# Computed band gap and formation energy for crystals that contain oxygen

For 8 crystals that contain oxygen, the band gap and formation energy have been calculated with PBEsol, using Quantum ESPRESSO. The results are collected in the table below. Unlike the other columns, the mean atomic mass was not calculated but derived from the formula.

| crystal | structure | band gap (eV) | formation energy (eV/atom) | mean atomic mass (u) |
|---|---|---|---|---|
| ZnNi3O4 | R-3m | 0.640 | −0.808 | 38.18 |
| V2AlBiO8 | P-1 | 1.811 | −2.274 | 38.82 |
| NaLaZr2O6 | P4/mmm | 3.122 | −3.232 | 44.03 |
| RuO2 | fluorite | 0.599 | −0.957 | 44.36 |
| BaSrTiNbO6 | F-43m | 0.000 | −3.122 | 46.17 |
| Ga2Cd4O7 | P6_3/mmc | 0.000 | −1.261 | 53.93 |
| TiAlBi2O6 | I4mm | 0.000 | −2.103 | 58.88 |
| Ba4CoCuHg2O8 | I4/mmm | 0.000 | −1.698 | 75.06 |

Although the mean atomic mass of NaLaZr2O6 (44.03 u) is close to that of RuO2 (44.36 u), their band gaps differ markedly, at 3.122 eV and 0.599 eV. A higher mean atomic mass is, for the most part, accompanied by a smaller band gap. This does not hold for NaLaZr2O6 and ZnNi3O4. The mean atomic mass is 44.03 u for NaLaZr2O6 and 38.18 u for ZnNi3O4, while the band gap is 3.122 eV and 0.640 eV, so the band gap of NaLaZr2O6 is larger.